What follows are calculated shear modulus and maximum zone-centre phonon frequency without LO shift for 14 crystals of space group P6_3/mmc. I did the calculations in the unnamed plane-wave code at the HSE06 level.

| crystal | shear modulus (GPa) | max. phonon at Γ, no LO shift (cm⁻¹) |
|---|---|---|
| MgWN2 | 220.07 | 828.2 |
| ZnWN2 | 135.92 | 771.8 |
| CdWN2 | 100.06 | 718.8 |
| LuTaN2 | 202.02 | 695.8 |
| YTaN2 | 184.83 | 692.3 |
| Ta2Al3Ni | 130.09 | 551.8 |
| Ta2Al3Ir | 119.14 | 543.3 |
| Nb2Al3Ni | 120.95 | 539.8 |
| Ta2Al3Pt | 119.68 | 537.8 |
| Nb2Al3Pt | 112.81 | 535.0 |
| Ta2Al3Rh | 115.78 | 534.4 |
| Al3Co | 76.14 | 408.8 |
| Al3Rh | 64.90 | 396.7 |
| LaZnSi | 62.46 | 327.1 |

Where the shear modulus is higher, the maximum zone-centre phonon frequency without LO shift is mostly higher as well. An exception I noticed is Nb2Al3Ni: its shear modulus of 120.95 GPa is above the 100.06 GPa of CdWN2, but its maximum zone-centre phonon frequency without LO shift, 539.8 cm⁻¹, is lower than the 718.8 cm⁻¹ I get for CdWN2.